## Calculated net spin moment per atom and density of states near the Fermi level of films with (010) faces

The calculations used vdW-DF-cx as implemented in SIESTA 5.4.2. They were carried out for 7 films with (010) faces. The table gives the resulting net spin moment per atom and density of states near the Fermi level. The calculations used structures relaxed earlier with PBEsol.

```
crystal	crystal structure	film	net moment per atom (μB)	DOS within 0.2 eV of the Fermi level (states/eV per atom)
FeNiB(010)	Ima2	5.0 Å	0.8	0.879
Co2CuAg(010)	Cm	7.7 Å	0.8	1.003
Nb5Mn3Fe2(010)	–	11 Å, Fe at the surface	0.4	1.029
Nb5Mn3Cr2(010)	–	11 Å, Cr at the surface	0.1	1.088
NbMn(010)	–	11 Å, Mn at the surface	0.4	1.113
Fe5CoNi2(010)	Cmm2	3.8 Å	2.1	1.169
CoNiRu(010)	Pmm2	12.5 Å	0.6	1.436
```

The net spin moment per atom ranges from 0.1 μB for Nb5Mn3Cr2(010) to 2.1 μB for Fe5CoNi2(010). A crystal's density of states near the Fermi level gives no clear hint of its net spin moment per atom in this set.